Computed degree of spin polarisation near the Fermi level, mean nearest-neighbour distance and net spin moment per atom for crystals of space group Cmcm

Using VASP 6.6.1, the degree of spin polarisation near the Fermi level, mean nearest-neighbour distance and net spin moment per atom of 13 crystals of space group Cmcm were calculated with PBEsol. The results are tabulated below.

```
crystal  degree of spin polarisation (%)  mean nearest-neighbour distance (Å)  net moment per atom (μB)
GdPd                                  12                               2.8940                       3.6
Fe2CoPd                               57                               2.4293                       1.8
Fe3B                                   3                               2.0744                       1.3
MnHO2                                 98                               1.5880                       1.0
FeHO2                                 18                               1.5626                       0.9
NdAl2Ni                               72                               2.5192                       0.9
NaFeF3                               100                               2.1066                       0.8
NaCoF3                               100                               2.0745                       0.6
TiCu2                                 13                               2.5534                       0.3
CaRhO3                                34                               2.0496                       0.2
FeHS2                                 24                               1.9184                       0.2
FeHSe2                                20                               2.0484                       0.1
ZrCoH3                                 4                               1.7287                       0.1
```

No monotonic trend in degree of spin polarisation near the Fermi level is found down the group in the series FeHO2 18 %, FeHS2 24 %, FeHSe2 20 %, in which only one element is varied. Across the table, the degree of spin polarisation near the Fermi level shows no clear dependence on the mean nearest-neighbour distance. The crystals MnHO2 and FeHO2 have nearly the same mean nearest-neighbour distance (1.5880 Å and 1.5626 Å) but clearly different values of degree of spin polarisation near the Fermi level (98 % and 18 %).